**Comparison of distance to the site's neighbours and change in volume per atom across point defects in crystals that contain nitrogen**

Calculations with MACE-MPA-0 in MACE gave the distance to the site's neighbours and change in volume per atom of the 8 point defects in crystals that contain nitrogen shown below.

\begin{tabular}{lrrrr}
\hline
crystal & crystal structure & defect & mean distance to neighbours (Å) & change in volume (\%) \\
\hline
Y2Sc3N5 & I4/mmm & 10\% O & 2.33 & -0.681 \\
Hf3TiN4 & Pm-3m & V-doped, cell of 32 atoms & 2.24 & -0.184 \\
GaInN2 & P3m1 & C-doped, +0.75\% biaxial strain in the (0001) plane, cell of 36 atoms & 2.06 & 0.292 \\
Ta2NbN3 & Amm2 & C-doped, cell of 30 atoms & 2.23 & 0.390 \\
In5As2P2N & R3m & 12.5\% Se & 2.75 & 0.579 \\
Al6GaN7 & R3m & 5.56\% Hg & 2.20 & 1.415 \\
AlGaIn2N4 & Pm & Mg-doped, cell of 32 atoms & 2.16 & 2.074 \\
ZrTi4N5 & Immm & 12.5\% Bi & 2.43 & 8.265 \\
\hline
\end{tabular}

The change in volume per atom ranges from −0.681 % for Y2Sc3N5 with 10% O to 8.265 % for ZrTi4N5 with 12.5% Bi. No clear relation between distance to the site's neighbours and change in volume per atom is apparent in this table.